## Change in volume per atom and distance to the site's neighbours computed for point defects in crystals that contain platinum

Calculations with MACE-MPA-0 in MACE 0.3.16 give the change in volume per atom and distance to the site's neighbours of the 12 point defects in crystals that contain platinum shown in the table.

```
crystal	crystal structure	defect	change in volume (%)	mean distance to neighbours (Å)
LiPt2	cubic Laves	Mg-doped, cell of 24 atoms	0.500	3.115
InCuAgPt	Pmmm	12.5% Zn	0.337	2.864
Pt8Si5Ge3	Pm	Sb-doped, cell of 32 atoms	1.544	2.802
Pt3Te4Se2	Cm	8.33% Bi	0.576	2.794
FePt3	Cu3Au type	25% Ru	0.491	2.774
PtRu2	Immm	Pd-doped, cell of 27 atoms	0.247	2.766
Fe3Ni4Pd3Pt2	P2/m	Au-doped, cell of 24 atoms	0.646	2.699
Ni3Pt2Ru	C2/m	5.56% Cu	0.170	2.672
FeNi6Pt	P4/mmm	8.33% Au	4.299	2.664
PtSi	Pnma	6.25% Zn	-0.025	2.658
NiPtSi2	Pmn2_1	25% Pd, −3.6% biaxial strain in the (010) plane	1.749	2.649
AlPt	P2_13	6.25% Ga	0.196	2.642
```

Plotting the change in volume per atom against the distance to the site's neighbours for these entries gives no recognizable trend.